### Results for crystals of space group P3m1 that contain silver: mean nearest-neighbour distance and density

For 11 crystals of space group P3m1 that contain silver we compute the mean nearest-neighbour distance and density with PBE in the unnamed plane-wave code. The table gives the values. We compute the mean atomic mass from the formula rather than from the simulations.

```
crystal       mean nearest-neighbour distance (Å)  mean atomic mass (u)  density (g/cm³)
Ag2Au4Pd3Sb3                                 2.71                 140.7           10.208
Al7Co4Ag3                                    2.54                  53.4            6.114
InAg9GeBi                                    2.94                 113.9            9.743
LiAg                                         2.77                  57.4            5.424
TiAlAg                                       2.84                  60.9            5.971
Al3NiAg                                      2.47                  49.5            5.175
AlAg                                         2.77                  67.4            6.582
GaInCuAgO4                                   2.01                  52.5            6.529
GaInAg9Bi                                    2.93                 113.7            9.778
In2AgAu6Pd                                   2.76                 162.6           13.053
CeZnAgAs2                                    2.70                  92.6            6.867
```

In2AgAu6Pd has the highest density in the table (13.053 g/cm³), and Al3NiAg has the lowest density (5.175 g/cm³). Sorting by mean atomic mass, we find that the density mostly rises along with it. LiAg departs from this tendency. Its mean atomic mass is higher than that of GaInCuAgO4 (57.4 u against 52.5 u), but its density is lower (5.424 g/cm³ against 6.529 g/cm³). We find LiAg less dense than GaInCuAgO4 despite its heavier atoms. This follows from the volume per atom: 17.575 Å³ for LiAg and 13.350 Å³ for GaInCuAgO4. Because density divides the mean atomic mass by this volume, the extra room decides the outcome. Averaging over the 4 crystals that contain indium, we obtain a density of 9.776 g/cm³. The remaining crystals average 6.620 g/cm³.